# Results for crystals that contain aluminium (mean nearest-neighbour distance and band gap)

For this table I ran VASP with r2SCAN+D3(BJ) on 9 crystals that contain aluminium and took their mean nearest-neighbour distance and band gap from the output.

<table>
<tr><th>crystal</th><th>structure</th><th>mean nearest-neighbour distance (Å)</th><th>band gap (eV)</th></tr>
<tr><td>AlB3AsN3</td><td>Pmm2</td><td>1.5553</td><td>1.134</td></tr>
<tr><td>AlGa2P3</td><td>I-4m2</td><td>2.3526</td><td>1.882</td></tr>
<tr><td>AlB7N8</td><td>P-6m2</td><td>1.5024</td><td>2.986</td></tr>
<tr><td>AlBPN</td><td>I2_12_12_1</td><td>1.8042</td><td>0.973</td></tr>
<tr><td>AlTe</td><td>C2/m</td><td>2.6029</td><td>1.782</td></tr>
<tr><td>NbAlF8</td><td>Amm2</td><td>1.7627</td><td>4.809</td></tr>
<tr><td>AlIn3N4</td><td>R3m</td><td>2.0475</td><td>0.470</td></tr>
<tr><td>Ga3AlAs4</td><td>P-4m2</td><td>2.4429</td><td>1.367</td></tr>
<tr><td>AlB2P3</td><td>P-3m1</td><td>2.0064</td><td>0.000</td></tr>
</table>

NbAlF8 comes out on top in band gap at 4.809 eV, while AlB2P3 sits at the bottom with 0.000 eV. There is no pattern I can make out linking mean nearest-neighbour distance to band gap for these crystals.